## Calculated band gap, formation energy, density and mean nearest-neighbour distance for crystals that contain bismuth

Here are 17 crystals that contain bismuth with their band gap, formation energy, density and mean nearest-neighbour distance. Every value comes from a rev-vdW-DF2 calculation in VASP 6.6.1.

| crystal | structure | band gap (eV) | formation energy (eV/atom) | density (g/cm³) | mean nearest-neighbour distance (Å) |
|---|---|---|---|---|---|
| AuBiH4 | Cmmm | 0.00 | 0.478 | 8.761 | 1.871 |
| InBiSb2Te6 | R3m | 0.00 | -0.180 | 6.754 | 3.049 |
| GeBi3SbTe7 | P3m1 | 0.32 | -0.184 | 7.212 | 3.071 |
| Bi3SbTe6 | R3m | 0.17 | -0.201 | 7.340 | 3.105 |
| Ga2BiBr | P-6m2 | 0.00 | -0.210 | 5.696 | 2.716 |
| SnBiSbTe4 | C2/m | 0.18 | -0.215 | 6.823 | 3.085 |
| GeBi2As2I2 | R-3m | 0.17 | -0.258 | 7.009 | 2.988 |
| GeBiSbSe4 | Cm | 0.31 | -0.290 | 6.400 | 2.787 |
| Ge2BiSb3S8 | R3m | 0.21 | -0.347 | 4.926 | 2.677 |
| BiSb3S6 | Cm | 0.71 | -0.358 | 5.111 | 2.555 |
| Bi3SbTeSe3S2 | Cm | 0.27 | -0.366 | 6.867 | 2.858 |
| GeSnBi4S8 | C2/m | 0.52 | -0.462 | 6.081 | 2.748 |
| CuBiTeCl2 | Cmcm | 1.20 | -0.566 | 6.101 | 2.737 |
| Sc3Ge2BiTe8 | Pm | 0.00 | -0.693 | 5.974 | 2.885 |
| Bi2TeO2 | R3m | 0.20 | -0.753 | 8.898 | 2.574 |
| ScGe2BiS5 | R3m | 0.00 | -0.815 | 4.570 | 2.571 |
| Ge2Bi2O5 | P-3m1 | 0.00 | -0.974 | 7.686 | 2.342 |

GeSnBi4S8 and CuBiTeCl2 have nearly the same density, 6.081 g/cm³ and 6.101 g/cm³, but clearly different band gaps, 0.52 eV and 1.20 eV. Plot band gap against density for this set and you get a scatter without an obvious trend.